Using VASP with PBE, mean nearest-neighbour distance and work function were calculated for 10 films that contain zinc. The table gives the results.

| crystal | crystal structure | film | mean nearest-neighbour distance (Å) | work function (eV) |
|---|---|---|---|---|
| Li3ZnAg2(001) | – | 9 Å, Zn at the surface | 2.70 | 3.23 |
| CaZn3Se4(010) | Amm2 | 10.1 Å | 2.42 | 4.66 |
| ZnCuS2(010) | Pmc2_1 | 13.0 Å | 2.27 | 5.65 |
| SrZn2Si2(010) | Imm2 | 6.6 Å | 2.65 | 3.72 |
| ZnNi(110) | P4/mmm | 5.8 Å | 2.48 | 4.51 |
| Ca2ZnPt(010) | Amm2 | 6.3 Å | 2.76 | 3.31 |
| Nb2Zn3Ir3(111) | – | 9 Å, Ir at the surface | 2.66 | 5.05 |
| Mg2Zn(001) | C2/c | 7.5 Å | 2.93 | 3.86 |
| LaZn(110) | CsCl type | 5.3 Å | 3.08 | 2.87 |
| NbZn3(111) | Cu3Au type | 4.5 Å | 2.59 | 4.19 |

A larger work function tends to come with a smaller mean nearest-neighbour distance in this set. Compare Nb2Zn3Ir3(111) with ZnNi(110). The work function of Nb2Zn3Ir3(111) is 5.05 eV, that of ZnNi(110) 4.51 eV, and yet the mean nearest-neighbour distance of Nb2Zn3Ir3(111) (2.66 Å) is larger than that of ZnNi(110) (2.48 Å). Compare Mg2Zn(001) with Li3ZnAg2(001) as well. The work function of Mg2Zn(001) is larger (3.86 eV vs 3.23 eV), while the mean nearest-neighbour distance of Mg2Zn(001) is larger (2.93 Å vs 2.70 Å). Between ZnCuS2(010) (2.27 Å) and LaZn(110) (3.08 Å) lies the whole spread of mean nearest-neighbour distance in this table.